## A table of crystals that contain niobium with their bulk modulus, minimum optical phonon frequency and volume per atom

Each row is one of 15 crystals that contain niobium. The bulk modulus, minimum optical phonon frequency and volume per atom come from calculations with rev-vdW-DF2. The program was CP2K.

```
crystal    structure  bulk modulus (GPa)  min. optical phonon at Γ (cm⁻¹)  volume per atom (Å³)
NbN          WC type              319.73                              513                 10.97
ScNbN2Cl2      P-6m2               57.37                               60                 16.89
ScNbBr2N2      P-6m2               56.59                               52                 18.25
NbMoSe3S        P3m1               49.82                               23                 20.84
TaNbP2          Imm2              198.55                              157                 15.94
TiNbCN        P4/mmm              297.90                              236                 10.46
TaNbW2         F-43m              248.14                              161                 16.72
TaNbN         P4/nmm              263.35                               99                 13.01
NbS2       CdI2 type               49.94                              219                 19.24
NbMoS4            Cm               57.25                              146                 18.57
NbWMo2S8        Pmm2               63.97                               31                 18.37
HfNbS4          P2/m               46.57                               75                 20.43
Ta3Nb          Fm-3m              191.12                              122                 18.01
NbAs          I4_1md              160.99                              144                 17.90
HfNbCN        P4/mmm              291.66                              175                 11.50
```

The bulk modulus ranges from 46.57 GPa for HfNbS4 to 319.73 GPa for NbN. Crystals with a larger volume per atom tend to have a lower bulk modulus. The rule is not strict.

Ta3Nb and ScNbN2Cl2 break the pattern. With 18.01 Å³ against 16.89 Å³, Ta3Nb has the larger volume per atom. Its bulk modulus of 191.12 GPa is higher than the 57.37 GPa of ScNbN2Cl2. For the 5 crystals that contain sulfur, the bulk modulus averages 53.51 GPa. For all the others it averages 208.54 GPa. Compare NbWMo2S8 and Ta3Nb. The volume per atom is nearly equal, 18.37 Å³ against 18.01 Å³, but the bulk modulus is not: 63.97 GPa for NbWMo2S8, 191.12 GPa for Ta3Nb.